This entry covers 10 crystals of two elements. Their mean nearest-neighbour distance and maximum zone-centre phonon frequency without LO shift come from PBEsol calculations run in SIESTA 5.4.2.

| crystal | structure | mean nearest-neighbour distance (Å) | max. phonon at Γ, no LO shift (cm⁻¹) |
|---|---|---|---|
| CdSe | wurtzite | 2.6429 | 190 |
| Mg2Sb | antifluorite | 2.9886 | 190 |
| AgRu3 | P4/mmm | 2.6474 | 210 |
| AlCu | NiAs type | 2.4533 | 310 |
| LiMg7 | P-6m2 | 3.1143 | 316 |
| ZrS2 | Fd-3m | 2.5532 | 332 |
| CaSi2 | R-3m | 2.6280 | 422 |
| SiGe | P-6m2 | 2.3986 | 466 |
| WN | WC type | 2.1880 | 486 |
| TiO2 | P4_2/mnm | 1.9451 | 802 |

The maximum zone-centre phonon frequency without LO shift mostly falls as the mean nearest-neighbour distance rises. LiMg7 and CdSe go against this: LiMg7 has a mean nearest-neighbour distance of 3.1143 Å and CdSe one of 2.6429 Å, but the maximum zone-centre phonon frequency without LO shift is 316 cm⁻¹ for LiMg7 and 190 cm⁻¹ for CdSe, so that of LiMg7 is higher. Of all the crystals listed, LiMg7 comes out with the largest mean nearest-neighbour distance (3.1143 Å), while TiO2 has the smallest (1.9451 Å).